Listed here are 9 crystals that contain magnesium with their band gaps. The values come from calculations with r2SCAN, run in VASP. The column of mean atomic masses is taken from the formulas and not from the calculations.

| crystal | structure | band gap (eV) | mean atomic mass (u) |
|---|---|---|---|
| MgS | wurtzite | 4.1 | 28 |
| MgO | I4/mmm | 5.7 | 20 |
| RbMgSbO3 | R3m | 3.6 | 47 |
| MgCdSe2 | R-3m | 1.1 | 74 |
| Mg3CdSe4 | I4/mmm | 0.8 | 63 |
| MgSe2 | Pa-3 | 2.1 | 61 |
| MgI2 | fluorite | 1.3 | 93 |
| MgW | Cmmm | 0.0 | 104 |
| Mg3MoN4 | Pmn2_1 | 3.5 | 28 |

A higher mean atomic mass goes, on the whole, with a smaller band gap. Compared with Mg3CdSe4, MgI2 has a higher mean atomic mass, 93 u against 63 u. Even so, its band gap of 1.3 eV is larger than that of Mg3CdSe4, 0.8 eV.